**Point defects in crystals that contain indium: calculated maximum shift of a host atom and defect formation energy**

In this example we consider 10 point defects in crystals that contain indium. For each of them the maximum shift of a host atom and defect formation energy were calculated at the LDA level using Quantum ESPRESSO, and the results are collected in the following table.

<table>
<tr><th>crystal</th><th>crystal structure</th><th>defect</th><th>max. shift of a host atom (Å)</th><th>defect formation energy (eV)</th></tr>
<tr><td>InSb</td><td>zinc blende</td><td>Sb vacancy, cell of 31 atoms</td><td>0.5</td><td>2.431</td></tr>
<tr><td>Sc2GaIn2N5</td><td>R3m</td><td>O interstitial, cell of 31 atoms</td><td>0.6</td><td>-0.291</td></tr>
<tr><td>In2Bi</td><td>P6_3/mmc</td><td>Bi-on-In antisite (14-fold site), cell of 36 atoms</td><td>0.2</td><td>0.062</td></tr>
<tr><td>GaIn2N3</td><td>C2/m</td><td>Ga vacancy, +2.25% biaxial strain in the (10-10) plane, cell of 23 atoms</td><td>0.2</td><td>5.095</td></tr>
<tr><td>AlGaIn2O6</td><td>P-6m2</td><td>Ga-on-In antisite, cell of 30 atoms</td><td>0.1</td><td>-0.507</td></tr>
<tr><td>InAg3</td><td>Cu3Au type</td><td>H interstitial, cell of 33 atoms</td><td>0.0</td><td>0.526</td></tr>
<tr><td>GaIn3N4</td><td>P6_3mc</td><td>O interstitial, cell of 33 atoms</td><td>0.6</td><td>0.655</td></tr>
<tr><td>Ga3InGeO8</td><td>Cm</td><td>O interstitial, cell of 27 atoms</td><td>1.0</td><td>1.091</td></tr>
<tr><td>InAs</td><td>zinc blende</td><td>In vacancy, cell of 31 atoms</td><td>0.4</td><td>2.912</td></tr>
<tr><td>In4As3P</td><td>Pmm2</td><td>In interstitial, cell of 33 atoms</td><td>0.3</td><td>2.656</td></tr>
</table>

Of the crystals in the table, the Ga vacancy in GaIn2N3 has the highest defect formation energy, 5.095 eV, and the Ga-on-In antisite in AlGaIn2O6 has the lowest, -0.507 eV. We find no clear connection between defect formation energy and maximum shift of a host atom among these crystals. We treat only neutral defects, and we compute their energies for atoms exchanged with the pure elements.